# On the densities of states near the Fermi level of crystals that contain titanium

For 9 crystals that contain titanium, the densities of states near the Fermi level were calculated with optB88-vdW using CP2K 2026.2, and the results are given in the following table. Prior to these calculations, r2SCAN had been used to relax the crystal structures. The mean atomic mass did not come from the calculations. It was obtained directly from the formula of each crystal.

```
crystal             DOS within 0.2 eV of the Fermi level (states/eV per atom)  mean atomic mass (u)
Ti5Al2C3 (R-3m)                                                         0.342                    33
TiV2 (cubic Laves)                                                      2.546                    50
TiMoSi (Fmmm)                                                           0.864                    57
HfTiMo2Si4 (C2/m)                                                       0.280                    66
Hf3Ti2C5 (Immm)                                                         0.139                    69
TiTa2NbSi4 (Pmm2)                                                       0.469                    77
Hf3TiN4 (Pm-3m)                                                         0.394                    80
TiMo3 (R-3m)                                                            0.798                    84
TiPtIr2Si4 (Pm)                                                         0.475                    92
```

The mean atomic mass and the density of states near the Fermi level did not appear to be related in any clear way for these crystals. Splitting the table gave a mean density of states near the Fermi level of 0.271 states/eV per atom for the 3 crystals that contain hafnium and of 0.916 states/eV per atom for the others. Of the crystals in the table, TiV2 had the highest density of states near the Fermi level, at 2.546 states/eV per atom, and Hf3Ti2C5 the lowest, at 0.139 states/eV per atom.